### Calculated gap between filled and empty levels and maximum atomic spin moment of point defects in crystals that contain tin

These are calculated values, not measured ones: gap between filled and empty levels and maximum atomic spin moment for 10 point defects in crystals that contain tin, computed with r2SCAN using VASP. All geometries come from an earlier relaxation with PBE.

| crystal | crystal structure | defect | gap between filled and empty levels (eV) | max. spin moment of an atom (μB) |
|---|---|---|---|---|
| Co3Sn2S2 | R-3m | 25% Sb | 0.00 | 1.16 |
| Ba2TiSnO6 | Fm-3m | Ti-on-Ba antisite, cell of 30 atoms | 0.05 | 1.14 |
| SnSiO4 | I4_1/amd | Si vacancy, cell of 35 atoms | 1.15 | 0.75 |
| HfSiGe2Sn4O16 | Fmmm | Sn vacancy (site 2 of 2), cell of 23 atoms | 0.00 | 0.45 |
| MgCdSn2O6 | R3 | Cd vacancy, cell of 39 atoms | 0.07 | 0.35 |
| Mg2SnS4 | Pnma | Au-doped, cell of 28 atoms | 0.37 | 0.31 |
| Sr2TiSnO6 | C2/m | Sr vacancy, cell of 29 atoms | 0.00 | 0.18 |
| SnPb2O4 | P4_2/mbc | Bi-doped, cell of 28 atoms | 0.05 | 0.13 |
| HfSnSe2S2 | C2 | Sb-doped, cell of 30 atoms | 0.16 | 0.12 |
| SnSe2 | – | 14.3% Bi, sheet | 0.05 | 0.09 |

Sorting by maximum atomic spin moment does not put the gap between filled and empty levels in any recognizable order.